# The formation energy and density of states near the Fermi level of selected crystals that contain molybdenum, as calculated

For 15 crystals that contain molybdenum, we report the formation energy and density of states near the Fermi level as obtained from calculations with PBEsol, run in Quantum ESPRESSO.

| crystal | structure | formation energy (eV/atom) | DOS within 0.2 eV of the Fermi level (states/eV per atom) |
|---|---|---|---|
| WMoB2 | I-4m2 | -0.5014 | 0.329 |
| TiMoSiC | P6_3mc | -0.6309 | 0.379 |
| Ta2MoN3 | P-6 | -0.9979 | 0.419 |
| TaWMoC3 | R3 | -0.2371 | 0.438 |
| Hf2Mo3N5 | I4/mmm | -0.9914 | 0.463 |
| TaWMoC2 | R3m | -0.1595 | 0.496 |
| MoPbSO2 | P4/mmm | -1.1614 | 0.548 |
| Nb2WMo3 | Cmm2 | -0.0378 | 0.564 |
| MoAs | Pnma | -0.2724 | 0.574 |
| HfMoC | P3m1 | -0.4757 | 0.674 |
| AgMo3 | Pm-3n | 0.3690 | 0.776 |
| Mn3Pt2Mo3 | P-6m2 | -0.0959 | 0.967 |
| NiMo2 | I4/mcm | 0.0600 | 1.020 |
| TiMo2 | Fmmm | -0.0773 | 1.034 |
| CoMo2 | I4/mcm | 0.0133 | 1.044 |

Looking at the density of states near the Fermi level and the formation energy side by side, the two tend to increase together: a higher density of states near the Fermi level mostly comes with a higher formation energy. Set against WMoB2, MoPbSO2 breaks the pattern: with 0.548 states/eV per atom its density of states near the Fermi level is higher than the 0.329 states/eV per atom of WMoB2, but with -1.1614 eV/atom its formation energy is lower than the -0.5014 eV/atom of WMoB2. Among the crystals listed, the highest density of states near the Fermi level belongs to CoMo2 (1.044 states/eV per atom) and the lowest density of states near the Fermi level to WMoB2 (0.329 states/eV per atom). The 4 crystals that contain tungsten have a mean density of states near the Fermi level of 0.457 states/eV per atom, compared with 0.718 states/eV per atom for the rest.